Table of outward shift of the neighbours and density of states near the Fermi level for tantalum vacancies

We calculated the outward shift of the neighbours and density of states near the Fermi level of 12 tantalum vacancies with r2SCAN, using VASP 6.6.1, and list them in the following table.

```
crystal    crystal structure                                      defect  mean outward shift of neighbours (Å)  DOS within 0.4 eV of the Fermi level (states/eV per atom)
TaRu3             Cu3Au type                Ta vacancy, cell of 31 atoms                                -0.105                                                       1.10
Ta2W                  P4/mmm  Ta vacancy (next to 8 W), cell of 23 atoms                                -0.040                                                       0.98
TaCoW2                 F-43m                Ta vacancy, cell of 31 atoms                                -0.022                                                       0.61
TaVC2                   R-3m                Ta vacancy, cell of 27 atoms                                 0.015                                                       0.36
Ta8C5                   R-3m  Ta vacancy (3-fold site), cell of 25 atoms                                 0.025                                                       0.40
TaNbC2                  P2/m  Ta vacancy (site 1 of 2), cell of 23 atoms                                 0.058                                                       0.29
TiTaNb2C4               P2/m                Ta vacancy, cell of 31 atoms                                 0.059                                                       0.26
TaNb2N3                P-6m2                Ta vacancy, cell of 23 atoms                                 0.081                                                       0.24
Ta2NbC3                P-6m2  Ta vacancy (site 1 of 3), cell of 35 atoms                                 0.082                                                       0.30
TaNbC                   P3m1                Ta vacancy, cell of 26 atoms                                 0.094                                                       0.42
HfTaC2                  R-3m                Ta vacancy, cell of 27 atoms                                 0.105                                                       0.20
TaNbN2                    Cm  Ta vacancy (site 1 of 2), cell of 23 atoms                                 0.136                                                       0.19
```

The outward shift of the neighbours is largest for the Ta vacancy in TaNbN2, at 0.136 Å, and smallest for the Ta vacancy in TaRu3, at -0.105 Å. Crystals with a larger outward shift of the neighbours tend to have a lower density of states near the Fermi level. The Ta vacancy in TaNbC runs against this trend: its outward shift of the neighbours is larger than that of the Ta vacancy in TaNbC2 (0.094 Å against 0.058 Å), yet its density of states near the Fermi level is higher (0.42 states/eV per atom against 0.29 states/eV per atom).